# Crystals that contain lead: densities of states near the Fermi level

For 7 crystals that contain lead, we calculated the densities of states near the Fermi level with SCAN as implemented in VASP 6.6.1. The calculations used structures that had previously been relaxed with PBEsol. Unlike the other columns, the mean atomic mass was not calculated but taken from the formula.

| crystal | structure | mean atomic mass (u) | DOS within 0.2 eV of the Fermi level (states/eV per atom) |
|---|---|---|---|
| Si3PbC4 | R3m | 42.44 | 0.28 |
| CaNb2PbO6 | P4mm | 52.91 | 0.31 |
| CaTiPbBiO6 | F-43m | 60.01 | 0.19 |
| GePb5C4 | R3m | 115.67 | 0.17 |
| Si3Sn2Pb3 | R3m | 117.91 | 0.39 |
| TaPbTe3 | P6_3/mmc | 154.19 | 0.56 |
| LaPb3 | Cu3Au type | 190.13 | 0.61 |

Across the table, the density of states near the Fermi level spans from 0.17 states/eV per atom for GePb5C4 up to 0.61 states/eV per atom for LaPb3. In most cases, the crystals with the higher density of states near the Fermi level also have the higher mean atomic mass. Si3PbC4 and GePb5C4 run against this tendency. Si3PbC4 has the higher density of states near the Fermi level of the two (0.28 states/eV per atom against 0.17 states/eV per atom), yet its mean atomic mass is lower (42.44 u against 115.67 u).